Calculated formation energy and band gap for crystals that contain gallium

The table lists 14 crystals that contain gallium together with their formation energy and band gap, as calculated with r2SCAN+D3(BJ) in VASP. The mean atomic mass in the table follows from the formula alone, so no calculation was needed for it.

| crystal | structure | mean atomic mass (u) | formation energy (eV/atom) | band gap (eV) |
|---|---|---|---|---|
| GaSbTeSe2 | P3m1 | 95.41 | -0.29 | 0.00 |
| GaIn7Te4Se4 | Pm | 106.23 | -0.52 | 0.49 |
| Ga7InSe8 | P3m1 | 77.17 | -0.67 | 1.26 |
| Ga2TeSe | Cm | 86.50 | -0.53 | 1.41 |
| GaS | R3m | 50.89 | -0.82 | 1.89 |
| ZnGa2SnO6 | P-6m2 | 41.95 | -1.58 | 0.00 |
| GaInS2 | P6_3mc | 62.17 | -0.75 | 1.50 |
| Ga2In2AsN3 | P3m1 | 60.75 | -0.17 | 0.00 |
| GaN | wurtzite | 41.87 | -0.73 | 2.37 |
| Ga4Au4Se7S | P3m1 | 103.23 | -0.15 | 0.00 |
| GaSe | R-3m | 74.35 | -0.68 | 1.30 |
| GaInTe2 | P3m1 | 109.94 | -0.42 | 0.62 |
| Ga2GePbTe2 | C2/m | 112.41 | -0.16 | 0.00 |
| Al6Ga2Te3Se5 | Pm | 67.44 | -0.62 | 1.28 |

At the top end of the formation energy column is Ga4Au4Se7S (-0.15 eV/atom), and at the bottom end is ZnGa2SnO6 (-1.58 eV/atom). On the whole, the mean atomic mass follows the formation energy upward, although some crystals may not fit the trend. The trend does not hold for Ga2In2AsN3 compared with Ga7InSe8. With -0.17 eV/atom against -0.67 eV/atom, Ga2In2AsN3 has the higher formation energy, but its mean atomic mass of 60.75 u is lower than that of Ga7InSe8, which is 77.17 u.